# Defect formation energy and outward shift of the neighbours of boron vacancies

For 6 boron vacancies, the table gives the defect formation energy and outward shift of the neighbours as calculated with r2SCAN+rVV10 in the unnamed code.

| crystal | crystal structure | defect | defect formation energy (eV) | mean outward shift of neighbours (Å) |
|---|---|---|---|---|
| BN | R3m | B vacancy, cell of 49 atoms | 7.62 | 0.067 |
| Mg3BN3 | P4/mmm | B vacancy, cell of 55 atoms | 5.31 | 0.283 |
| BP | P6_3/mmc | B vacancy, cell of 47 atoms | 4.20 | -0.063 |
| B6PN5 | P31m | B vacancy (next to 3 N), cell of 35 atoms | 3.94 | 0.317 |
| LaIr3B2 | P6/mmm | B vacancy, cell of 35 atoms | 0.90 | 0.077 |
| Mg6Zn2BN | P4/mmm | B vacancy, cell of 39 atoms | -1.86 | -0.026 |

The B vacancy in BN has the highest defect formation energy in the table, 7.62 eV, and the B vacancy in Mg6Zn2BN the lowest, -1.86 eV. For these crystals, the outward shift of the neighbours does not follow the defect formation energy in any clear way.